# Minimum direct gap and ionisation energy of films that contain scandium from calculation

The following table summarizes the minimum direct gap and ionisation energy calculated for 8 films that contain scandium, where every calculation used optB88-vdW in CP2K 2026.2. All calculations were carried out on structures that had been relaxed beforehand using PBEsol.

| crystal | crystal structure | film | minimum direct gap (eV) | ionisation energy (eV) |
|---|---|---|---|---|
| YSc3InN5(010) | Imm2 | 4.6 Å | 1.153 | 3.97 |
| CsScF4(100) | I-4m2 | 4.1 Å | 6.045 | 7.99 |
| Y2Sc3N5(010) | Immm | 9.3 Å | 0.176 | 3.59 |
| Sc2AlIn2N5(010) | Imm2 | 9.1 Å | 1.159 | 4.48 |
| ScAlN2(11-20) | R-3m | 9.1 Å | 1.304 | 4.08 |
| ScGaN2(10-10) | R-3m | 5.4 Å | 0.927 | 3.86 |
| Sc2Al3B5N10(11-20) | – | 7 Å, Sc at the surface | 1.929 | 3.59 |
| ScInO3(001) | C2/m | 19.7 Å | 2.853 | 6.79 |

In general, a larger minimum direct gap goes along with a higher ionisation energy in this set. This trend does not hold for every pair, however. Of Sc2Al3B5N10(11-20) and YSc3InN5(010), Sc2Al3B5N10(11-20) has the larger minimum direct gap (1.929 eV against 1.153 eV), yet its ionisation energy (3.59 eV) is lower than that of YSc3InN5(010) (3.97 eV).